# A table of minimum direct gap and formation energy for crystals that contain arsenic

I ran r2SCAN calculations in VASP for 20 crystals that contain arsenic, and the table below gives the minimum direct gap and formation energy that came out of them. The column with the mean atomic mass needs no calculation, as it is fixed by the formula.

| crystal | mean atomic mass (u) | minimum direct gap (eV) | formation energy (eV/atom) |
|---|---|---|---|
| Sr3As2O8 (R-3m) | 41.6 | 4.96 | -2.55 |
| In4AsP3 (Amm2) | 78.4 | 0.74 | -0.37 |
| Ga2SbAs (Pmn2_1) | 84.0 | 0.32 | -0.32 |
| In6AsP5 (C222) | 76.6 | 0.87 | -0.37 |
| CaAlAsO (P6_3mc) | 39.5 | 2.96 | -2.09 |
| SrZn2AsP (P4mm) | 64.9 | 0.63 | -0.70 |
| Al3InAs4 (I-42m) | 61.9 | 1.88 | -0.57 |
| Al8As5P3 (P2) | 42.7 | 1.80 | -0.67 |
| Ag3AsS4 (I-42m) | 65.8 | 0.80 | -0.15 |
| LaMnAsO (P4/nmm) | 71.2 | 1.26 | -2.24 |
| K4MgAsP (R3m) | 40.9 | 0.92 | -0.51 |
| K4CdAs2 (R-3m) | 59.8 | 1.06 | -0.55 |
| AgHgAsO3 (Cc) | 71.9 | 1.92 | -0.71 |
| LiWAsO6 (Imma) | 40.2 | 3.12 | -1.88 |
| KZn4As3 (P4/mmm) | 65.7 | 0.39 | -0.39 |
| RbCa2AsSe (I-4m2) | 63.9 | 1.14 | -1.24 |
| Ga4As3P (I-42m) | 66.8 | 1.28 | -0.47 |
| AlHgAsSe (R3m) | 95.4 | 0.67 | -0.46 |
| AlGa5Sb4As2 (Cm) | 84.4 | 0.38 | -0.29 |
| AlB4As4N (R3m) | 38.4 | 1.34 | -0.33 |

The minimum direct gap and the formation energy broadly run against each other here, so that a larger minimum direct gap usually comes with a lower formation energy. An example that does not follow the pattern is AlB4As4N, whose minimum direct gap of 1.34 eV exceeds the 0.63 eV of SrZn2AsP, while the formation energy of AlB4As4N (-0.33 eV/atom) is higher than that of SrZn2AsP (-0.70 eV/atom). A similar minimum direct gap does not guarantee a similar formation energy: LaMnAsO and Ga4As3P have minimum direct gaps of 1.26 eV and 1.28 eV but formation energies of -2.24 eV/atom and -0.47 eV/atom. Averaged over the 5 crystals that contain oxygen, the minimum direct gap is 2.84 eV, compared with 0.95 eV for the rest. The largest minimum direct gap belongs to Sr3As2O8 and the smallest minimum direct gap belongs to Ga2SbAs, with values of 4.96 eV and 0.32 eV.